This table holds volume per atom and density for 9 crystals that contain phosphorus. The calculations used PBEsol+D3(BJ) as implemented in GPAW 26.7.0. Unlike the other columns, the mean atomic mass follows directly from the formula.

| crystal | volume per atom (Å³) | density (g/cm³) | mean atomic mass (u) |
|---|---|---|---|
| B3AsP2 (P3m1) | 12.0 | 3.9 | 28 |
| B2AsP (P-4m2) | 12.3 | 4.3 | 32 |
| GaBP2 (P-4m2) | 15.4 | 3.8 | 36 |
| In2BAsP2 (P3m1) | 20.7 | 5.0 | 63 |
| Al2AsP (P-4m2) | 21.2 | 3.1 | 40 |
| Ga2AsP (P-4m2) | 21.2 | 4.8 | 61 |
| Ga2InP3 (P3m1) | 21.6 | 4.5 | 58 |
| Ga3SbAsP (Pm) | 23.2 | 5.2 | 73 |
| GaIn5As3P3 (P3m1) | 25.0 | 5.3 | 80 |

A higher mean atomic mass tends to go with a higher density. Compare Al2AsP and B3AsP2. Al2AsP has a higher mean atomic mass (40 u, against 28 u for B3AsP2), but a lower density (3.1 g/cm³, against 3.9 g/cm³).

The volume per atom of Al2AsP is 21.2 Å³, and that of B3AsP2 is 12.0 Å³. This is why Al2AsP is less dense despite its heavier atoms. Density is mean atomic mass divided by volume per atom. The density is highest for GaIn5As3P3, with 5.3 g/cm³, and lowest for Al2AsP, with 3.1 g/cm³. The density follows no single direction down the group. The values are B2AsP 4.3 g/cm³, Al2AsP 3.1 g/cm³, Ga2AsP 4.8 g/cm³. Not all of these crystals may be possible to make. Some are known only from calculations.